**Results for tantalum interstitials: defect formation energy and density of states near the Fermi level**

The table lists the defect formation energy and density of states near the Fermi level of 9 tantalum interstitials. All values were calculated with PBE in VASP 6.6.1.

\begin{tabular}{lrrrr}
\hline
crystal & crystal structure & defect & defect formation energy (eV) & DOS within 0.4 eV of the Fermi level (states/eV per atom) \\
\hline
Sr2TiTaO6 & P4/mmm & Ta interstitial, cell of 31 atoms & 8.12 & 0.263 \\
Ta2AsP & Imm2 & Ta interstitial, cell of 37 atoms & 6.90 & 0.305 \\
ZrTaB2 & R-3m & Ta interstitial, cell of 29 atoms & 4.26 & 0.310 \\
TaC & P6\_3/mmc & Ta interstitial, cell of 33 atoms & 6.24 & 0.380 \\
Ta2N & P-31m & Ta interstitial, cell of 28 atoms & 11.24 & 0.444 \\
TaWMoP3 & P3m1 & Ta interstitial, cell of 25 atoms & 6.69 & 0.464 \\
TaNbN & Cm & Ta interstitial, cell of 28 atoms & 9.01 & 0.467 \\
TaAl & P4/mmm & Ta interstitial, cell of 33 atoms & 4.52 & 0.523 \\
Ta & bcc & Ta interstitial, cell of 33 atoms & 6.81 & 1.063 \\
\hline
\end{tabular}

The defect formation energy ranges from 4.26 eV for the Ta interstitial in ZrTaB2 to 11.24 eV for the Ta interstitial in Ta2N. The defect formation energy and the density of states near the Fermi level are not clearly related here. The Ta interstitial in Ta2AsP and the Ta interstitial in Ta have nearly the same defect formation energy, 6.90 eV and 6.81 eV. Their density of states near the Fermi level differs clearly, 0.305 states/eV per atom against 1.063 states/eV per atom. No charged defects are included. The energies are for atom exchange with the pure elements.